The values in the following table, the minimum optical phonon frequency, elastic constant C13 and longitudinal speed of sound of 13 crystals that contain selenium, were obtained from PET-OMAD-S calculations in UPET.

<table>
<tr><th>crystal</th><th>structure</th><th>min. optical phonon at Γ (cm⁻¹)</th><th>C13 (GPa)</th><th>longitudinal speed of sound (km/s)</th></tr>
<tr><td>SnPb3Te3Se</td><td>P4/mmm</td><td>−28.3</td><td>1.3</td><td>2.9</td></tr>
<tr><td>Cd5Se4S</td><td>R3m</td><td>23.5</td><td>37.8</td><td>3.6</td></tr>
<tr><td>MgZnSe2</td><td>P4/mmm</td><td>24.0</td><td>40.3</td><td>4.8</td></tr>
<tr><td>ZnCd2Se3</td><td>I-4m2</td><td>41.5</td><td>47.6</td><td>3.8</td></tr>
<tr><td>BeCd2Te2Se</td><td>P3m1</td><td>26.7</td><td>34.5</td><td>3.4</td></tr>
<tr><td>Cd5Te2SeS2</td><td>I-4m2</td><td>30.2</td><td>43.3</td><td>3.6</td></tr>
<tr><td>MgHgSe2</td><td>R3m</td><td>27.8</td><td>34.2</td><td>3.3</td></tr>
<tr><td>RbLaSe2</td><td>R-3m</td><td>69.6</td><td>20.9</td><td>3.4</td></tr>
<tr><td>Mg2HfGeSe6</td><td>R3</td><td>62.0</td><td>42.2</td><td>4.0</td></tr>
<tr><td>ZnCd3TeSe3</td><td>P3m1</td><td>26.4</td><td>34.8</td><td>3.6</td></tr>
<tr><td>ZnPtTeSe</td><td>P4/mmm</td><td>−52.4</td><td>50.2</td><td>3.8</td></tr>
<tr><td>InCuSe2</td><td>I-42d</td><td>53.5</td><td>53.2</td><td>3.9</td></tr>
<tr><td>Mo6SbSe8</td><td>R-3</td><td>48.2</td><td>47.5</td><td>3.9</td></tr>
</table>

Of the crystals in the table, MgZnSe2 has the highest longitudinal speed of sound, at 4.8 km/s, while SnPb3Te3Se has the lowest, at 2.9 km/s. On the whole, the elastic constant C13 is higher where the longitudinal speed of sound is higher, although the rule is not strict. One exception is MgZnSe2, which has a higher longitudinal speed of sound than ZnPtTeSe (4.8 km/s against 3.8 km/s) but a lower elastic constant C13 (40.3 GPa against 50.2 GPa). The comparison of Mg2HfGeSe6 and ZnCd2Se3 gives one more exception, because Mg2HfGeSe6 has the higher longitudinal speed of sound (4.0 km/s against 3.8 km/s) and still an elastic constant C13 that is lower, namely 42.2 GPa for Mg2HfGeSe6 compared with 47.6 GPa for ZnCd2Se3. When reading the phonon frequencies below, treat each negative number as an imaginary frequency. Its presence means that the structure is not stable in this form.